Calculated values of volume per atom, effective hole mass and minimum direct gap: crystals that contain selenium

The table lists the volume per atom, effective hole mass and minimum direct gap of 12 crystals that contain selenium, calculated with vdW-DF-cx in SIESTA 5.4.2. No calculation is needed for the mean atomic mass, which is determined by the formula.

```
crystal,volume per atom (Å³),hole mass (mₑ),minimum direct gap (eV),mean atomic mass (u)
H2SeO3 (P1),10.528,2.901,4.040,21.50
MgZnSeS (R3m),23.348,0.346,2.006,50.18
MgSe (rock salt),20.986,0.359,2.618,51.64
Se2C (Pnma),30.879,1.320,2.362,56.65
BeCdSeS (P3m1),20.556,0.361,1.036,58.11
AlAgSeS (I2_12_12_1),22.901,0.999,1.715,61.47
MgZnSe2 (P3m1),25.198,0.366,1.746,61.91
ScCu3Se3 (R-3),18.430,0.319,0.970,67.50
ZrSe2 (P4_2/nmc),23.875,0.275,0.569,83.06
SrIn2Se4 (Cccm),29.430,0.640,1.712,90.45
WSeS (Cm),19.146,0.770,1.389,98.29
MoTeSe (P6_3mc),22.746,1.105,1.226,100.84
```

The minimum direct gap and the mean atomic mass tend to move in opposite directions across the table. SrIn2Se4 does not follow this pattern: its mean atomic mass is higher than that of BeCdSeS (90.45 u against 58.11 u), yet its minimum direct gap is larger (1.712 eV against 1.036 eV). Likewise, WSeS has a higher mean atomic mass than ScCu3Se3 (98.29 u and 67.50 u respectively), although its minimum direct gap, 1.389 eV, is larger than the 0.970 eV found for ScCu3Se3. Of the crystals listed, H2SeO3 has the largest minimum direct gap (4.040 eV) and ZrSe2 the smallest (0.569 eV). Whether each of these crystals can actually be made is not settled by such calculations. Some are known only on paper.